For 11 crystals with the Heusler structure, the table gives the volume per atom, elastic constant C11 and elastic constant C44 obtained from PBE calculations in the unnamed code.

```json
[
  {"crystal": "GdLuIn2", "volume per atom (Å³)": 26.5, "C11 (GPa)": 62, "C44 (GPa)": 44.2},
  {"crystal": "TiNbMo2", "volume per atom (Å³)": 16.3, "C11 (GPa)": 281, "C44 (GPa)": 29.4},
  {"crystal": "MnRh2Sn", "volume per atom (Å³)": 15.6, "C11 (GPa)": 180, "C44 (GPa)": 96.4},
  {"crystal": "Zn2CuAu", "volume per atom (Å³)": 14.7, "C11 (GPa)": 115, "C44 (GPa)": 55.8},
  {"crystal": "ZnCu2Ag", "volume per atom (Å³)": 14.1, "C11 (GPa)": 110, "C44 (GPa)": 56.5},
  {"crystal": "Al2CoPt", "volume per atom (Å³)": 13.3, "C11 (GPa)": 242, "C44 (GPa)": 103.6},
  {"crystal": "Al2CoRu", "volume per atom (Å³)": 12.6, "C11 (GPa)": 322, "C44 (GPa)": 122.1},
  {"crystal": "LiAl2Co", "volume per atom (Å³)": 12.6, "C11 (GPa)": 160, "C44 (GPa)": 104.6},
  {"crystal": "Al2FeCo", "volume per atom (Å³)": 11.7, "C11 (GPa)": 303, "C44 (GPa)": 141.7},
  {"crystal": "VCo2Si", "volume per atom (Å³)": 11.4, "C11 (GPa)": 291, "C44 (GPa)": 134.0},
  {"crystal": "CrCo2Si", "volume per atom (Å³)": 11.2, "C11 (GPa)": 293, "C44 (GPa)": 147.1}
]
```

Of all entries, GdLuIn2 shows the largest volume per atom and CrCo2Si the smallest, with 26.5 Å³ and 11.2 Å³ respectively. Taken over the whole table, a smaller volume per atom is mostly found together with a higher elastic constant C44. The tendency does not hold for GdLuIn2 and TiNbMo2. Of the two, GdLuIn2 has the higher elastic constant C44 (44.2 GPa against 29.4 GPa), while its volume per atom is larger: 26.5 Å³ against 16.3 Å³. On average, the volume per atom is 12.1 Å³ for the 6 crystals that contain cobalt and 17.4 Å³ for the rest.